For 10 crystals that contain molybdenum, the minimum direct gap, formation energy and mean nearest-neighbour distance were computed at the r2SCAN+D3(BJ) level in VASP 6.6.1 and are listed here.

| crystal | minimum direct gap (eV) | formation energy (eV/atom) | mean nearest-neighbour distance (Å) |
|---|---|---|---|
| Mo4Te6SeS (Pm) | 0.7 | -0.4199 | 2.63 |
| WMo3Te2S6 (Imm2) | 0.7 | -0.8211 | 2.45 |
| W3MoTe2Se6 (Pmm2) | 0.9 | -0.5023 | 2.56 |
| W3MoTe4Se4 (Cm) | 1.2 | -0.3798 | 2.59 |
| Mo4TeSe7 (Cm) | 1.2 | -0.6881 | 2.54 |
| Mo2SeS3 (P3m1) | 1.3 | -0.9723 | 2.42 |
| WMoS4 (P-6m2) | 1.6 | -1.0183 | 2.40 |
| MoSeS (P6_3mc) | 1.6 | -0.8978 | 2.45 |
| W2MoSe3S3 (Cm) | 1.7 | -0.8229 | 2.44 |
| ZrMo2O8 (P-3m1) | 3.7 | -2.5714 | 1.78 |

The largest mean nearest-neighbour distance in the table was found for Mo4Te6SeS, at 2.63 Å. The smallest mean nearest-neighbour distance was that of ZrMo2O8, at 1.78 Å. There was a general trend in the table for the mean nearest-neighbour distance to be larger when the formation energy was higher. An exception to this was found in W3MoTe4Se4 compared with Mo4Te6SeS: -0.3798 eV/atom against -0.4199 eV/atom for the formation energy, which is higher for W3MoTe4Se4, but 2.59 Å against 2.63 Å for the mean nearest-neighbour distance, which is smaller for W3MoTe4Se4. Whether all of these crystals can actually be made was not shown by the calculations, and some exist only on paper.